Below are distance to the site's neighbours, change in volume per atom and density of states near the Fermi level for 6 point defects in crystals that contain nitrogen. Every value comes from PBEsol calculations done in GPAW.

| crystal | crystal structure | defect | mean distance to neighbours (Å) | change in volume (%) | DOS within 0.4 eV of the Fermi level (states/eV per atom) |
|---|---|---|---|---|---|
| Ta3Nb5N8 | P3m1 | 12.5% C | 2.21 | 0.68 | 0.223 |
| In2AsN | P3m1 | 25% Cd | 2.19 | -3.06 | 0.228 |
| Ta4NbN5 | Amm2 | 20% O | 2.26 | 0.83 | 0.266 |
| ScN | I4/mmm | 25% Sr, +1.6% biaxial strain in the (001) plane | 2.36 | 7.04 | 0.294 |
| TaNbN2 | Pmm2 | 25% C | 2.22 | 1.26 | 0.340 |
| Ta8N5 | P4/mmm | 12.5% Sb | 2.24 | 3.79 | 0.473 |

Set side by side, change in volume per atom and distance to the site's neighbours mostly move in the same direction, a larger change in volume per atom going with a larger distance to the site's neighbours. An exception is TaNbN2 with 25% C against Ta4NbN5 with 20% O. Its change in volume per atom is larger (1.26 % against 0.83 %), yet its distance to the site's neighbours is smaller (2.22 Å against 2.26 Å). The largest distance to the site's neighbours in the table belongs to ScN with 25% Sr (2.36 Å), the smallest distance to the site's neighbours to In2AsN with 25% Cd (2.19 Å).